Calculations with PBEsol in VASP 6.6.1 gave the Fermi velocity, density of states near the Fermi level and volume per atom of 8 crystals that contain hafnium, which are listed in the table.

| crystal | structure | mean Fermi velocity (×10⁵ m/s) | DOS within 0.2 eV of the Fermi level (states/eV per atom) | volume per atom (Å³) |
|---|---|---|---|---|
| ZrHf2Al | Pmm2 | 2.6 | 0.89 | 20.286 |
| HfTeO | P3m1 | 3.3 | 0.35 | 19.405 |
| HfVSiN | R3m | 3.3 | 0.64 | 12.944 |
| HfSn | CsCl type | 3.7 | 1.30 | 21.403 |
| HfTaSi2 | P4/mmm | 4.9 | 0.53 | 17.507 |
| Hf2InC | R3m | 6.2 | 0.25 | 17.204 |
| HfWC2 | P4/mmm | 7.8 | 0.35 | 11.061 |
| HfN | rock salt | 11.1 | 0.30 | 11.315 |

In most pairs of crystals, the one with the larger volume per atom had the lower Fermi velocity. Not every pair followed it. HfTaSi2 had a larger volume per atom than HfVSiN (17.507 Å³ against 12.944 Å³), but a Fermi velocity of 4.9 ×10⁵ m/s, which was higher than the 3.3 ×10⁵ m/s of HfVSiN. The largest volume per atom in the table belonged to HfSn (21.403 Å³), the smallest to HfWC2 (11.061 Å³).